Table of lattice parameter a and minimum optical phonon frequency for crystals of space group Imm2 that contain phosphorus

This section reports lattice parameter a and minimum optical phonon frequency of 14 crystals of space group Imm2 that contain phosphorus, computed with PBE in Quantum ESPRESSO 7.5.

| crystal | a (Å) | min. optical phonon at Γ (cm⁻¹) |
|---|---|---|
| TaNbP2 | 3.322 | 157 |
| In3SbP2 | 4.370 | 48 |
| AlGaInP3 | 3.991 | 75 |
| Al2B3PN4 | 2.909 | 207 |
| Al3As2P | 4.001 | 96 |
| Nb2AsP | 3.385 | 154 |
| Al2GaAs2P | 4.005 | 95 |
| GaIn2Sb2P | 4.410 | 38 |
| AlGa2P2N | 3.645 | 91 |
| Al2BAs2P | 3.715 | 89 |
| GaIn2As2P | 4.198 | 49 |
| AlGa2P3 | 3.897 | 101 |
| Al2InAs2P | 4.108 | 76 |
| AlGa2As2P | 4.003 | 78 |

Of the crystals listed, GaIn2Sb2P has the largest lattice parameter a, at 4.410 Å, and Al2B3PN4 the smallest, at 2.909 Å. There is a tendency for the minimum optical phonon frequency to be lower in crystals whose lattice parameter a is larger, with some exceptions. A counterexample is Al3As2P against Al2BAs2P: its lattice parameter a is larger (4.001 Å against 3.715 Å), but its minimum optical phonon frequency of 96 cm⁻¹ is higher than the 89 cm⁻¹ of Al2BAs2P. The 5 crystals that contain indium have a mean lattice parameter a of 4.215 Å. For the others the mean is 3.654 Å.